# Bulk modulus and density in a set of crystals of space group C2/m

Below are the bulk modulus and density of 10 crystals of space group C2/m. They were calculated with MEAM. The program was LAMMPS.

```json
[
  {"crystal": "MgAl4", "bulk modulus (GPa)": 65.9, "density (g/cm³)": 2.47},
  {"crystal": "Fe6Co", "bulk modulus (GPa)": 184.7, "density (g/cm³)": 8.02},
  {"crystal": "MnFe2Co2", "bulk modulus (GPa)": 190.1, "density (g/cm³)": 8.19},
  {"crystal": "Fe2Co2Ni", "bulk modulus (GPa)": 227.1, "density (g/cm³)": 8.36},
  {"crystal": "Fe2Co4Ni", "bulk modulus (GPa)": 200.0, "density (g/cm³)": 8.50},
  {"crystal": "MnCoNi6", "bulk modulus (GPa)": 188.3, "density (g/cm³)": 8.68},
  {"crystal": "Ni2Cu3", "bulk modulus (GPa)": 160.5, "density (g/cm³)": 8.94},
  {"crystal": "Ni2Cu5", "bulk modulus (GPa)": 155.2, "density (g/cm³)": 8.95},
  {"crystal": "NiCu6", "bulk modulus (GPa)": 148.5, "density (g/cm³)": 8.95},
  {"crystal": "CoPt", "bulk modulus (GPa)": 228.7, "density (g/cm³)": 15.63}
]
```

In this table, the density and the bulk modulus show no clear relation. 6 crystals in the table contain cobalt. Their mean bulk modulus is 203.2 GPa. The mean for the other crystals is 132.5 GPa. CoPt has the highest bulk modulus in the table, at 228.7 GPa. MgAl4 has the lowest, at 65.9 GPa.